PET-OMat-S calculations in UPET give the distance to the site's neighbours and change in volume per atom of the 13 point defects in crystals that contain tellurium listed here.

| crystal | crystal structure | defect | mean distance to neighbours (Å) | change in volume (%) |
|---|---|---|---|---|
| InPbTe2 | R-3m | 7.14% Cl | 3.27 | 0.565 |
| SnTe | rock salt | 6.25% S | 3.12 | 0.167 |
| ZrTe | NiAs type | Pb-doped, cell of 36 atoms | 3.10 | 2.771 |
| HgCdTe2 | R3m | Sb-doped, cell of 28 atoms | 3.02 | 1.871 |
| Ba2ZnTeO6 | Fm-3m | Rb-doped, cell of 30 atoms | 2.97 | 0.184 |
| Ag2HgSnTe2Se2 | Fmm2 | Bi-doped, cell of 32 atoms | 2.93 | 0.971 |
| Cu5Sn2Te7 | C2 | 20% In | 2.87 | 7.753 |
| ScTe | NiAs type | V-doped, +1% biaxial strain in the (0001) plane, cell of 36 atoms | 2.86 | -0.643 |
| Zn2Pb4Te5Se | Pm | 10% P | 2.80 | -2.702 |
| MgCdHgTe3 | P3m1 | Li-doped, cell of 36 atoms | 2.77 | -0.924 |
| HgTe | zinc blende | P-doped, cell of 32 atoms | 2.76 | -0.209 |
| Zn5CdTe6 | Cm | S-doped, cell of 24 atoms | 2.46 | -2.899 |
| Zn4TeSe2S | Pmm2 | As-doped, cell of 32 atoms | 2.41 | -1.376 |

A larger change in volume per atom tends to go with a larger distance to the site's neighbours. Against this tendency, Cu5Sn2Te7 with 20% In has a larger change in volume per atom than SnTe with 6.25% S (7.753 % against 0.167 %) and yet a smaller distance to the site's neighbours (2.87 Å against 3.12 Å). The 4 crystals that contain zinc have a mean distance to the site's neighbours of 2.66 Å, the others one of 2.97 Å. The distance to the site's neighbours is largest for InPbTe2 with 7.14% Cl and smallest for As-doped Zn4TeSe2S, at 3.27 Å and 2.41 Å.